We calculated the Poisson's ratio, bulk modulus and shear modulus of 16 crystals that contain yttrium with PET-OMAD-S, using UPET, and collected the results in the table. Keep in mind that such calculations cannot show whether every one of these crystals can be made, and some are known only on paper.

```json
[
  {"crystal": "La3Y (Cu3Au type)", "Poisson's ratio": 0.4034, "bulk modulus (GPa)": 28, "shear modulus (GPa)": 6},
  {"crystal": "Y3Ag2Ir (P-3m1)", "Poisson's ratio": 0.3309, "bulk modulus (GPa)": 92, "shear modulus (GPa)": 35},
  {"crystal": "YAgO2 (P6_3/mmc)", "Poisson's ratio": 0.3252, "bulk modulus (GPa)": 114, "shear modulus (GPa)": 45},
  {"crystal": "Y3Cu2Au (P-3m1)", "Poisson's ratio": 0.3174, "bulk modulus (GPa)": 79, "shear modulus (GPa)": 33},
  {"crystal": "YAlInN3 (P-3m1)", "Poisson's ratio": 0.2898, "bulk modulus (GPa)": 184, "shear modulus (GPa)": 90},
  {"crystal": "YOs2Si2 (I4/mmm)", "Poisson's ratio": 0.2882, "bulk modulus (GPa)": 159, "shear modulus (GPa)": 78},
  {"crystal": "YZn (CsCl type)", "Poisson's ratio": 0.2817, "bulk modulus (GPa)": 59, "shear modulus (GPa)": 30},
  {"crystal": "YTlTeS (C2/m)", "Poisson's ratio": 0.2589, "bulk modulus (GPa)": 39, "shear modulus (GPa)": 23},
  {"crystal": "Y4As3P (Pm-3m)", "Poisson's ratio": 0.2554, "bulk modulus (GPa)": 85, "shear modulus (GPa)": 49},
  {"crystal": "Y2ScInN4 (Cm)", "Poisson's ratio": 0.2519, "bulk modulus (GPa)": 165, "shear modulus (GPa)": 98},
  {"crystal": "Y2Sc2GaN5 (C2/m)", "Poisson's ratio": 0.2498, "bulk modulus (GPa)": 168, "shear modulus (GPa)": 101},
  {"crystal": "YTe (WC type)", "Poisson's ratio": 0.2325, "bulk modulus (GPa)": 64, "shear modulus (GPa)": 42},
  {"crystal": "YTi3N4 (Pm-3m)", "Poisson's ratio": 0.2246, "bulk modulus (GPa)": 246, "shear modulus (GPa)": 166},
  {"crystal": "YSc6InN8 (C2/m)", "Poisson's ratio": 0.2111, "bulk modulus (GPa)": 192, "shear modulus (GPa)": 138},
  {"crystal": "YSc2N3 (Immm)", "Poisson's ratio": 0.1999, "bulk modulus (GPa)": 188, "shear modulus (GPa)": 141},
  {"crystal": "YHf2B6 (R-3m)", "Poisson's ratio": 0.1469, "bulk modulus (GPa)": 208, "shear modulus (GPa)": 192}
]
```

The highest bulk modulus in the table belongs to YTi3N4 (246 GPa), the lowest to La3Y (28 GPa). In most cases a crystal with a higher shear modulus than another also has a higher bulk modulus. Not every pair follows this. For Y4As3P and Y3Ag2Ir the shear modulus is 49 GPa and 35 GPa, and the bulk modulus is 85 GPa and 92 GPa, so Y4As3P has the higher shear modulus but the lower bulk modulus.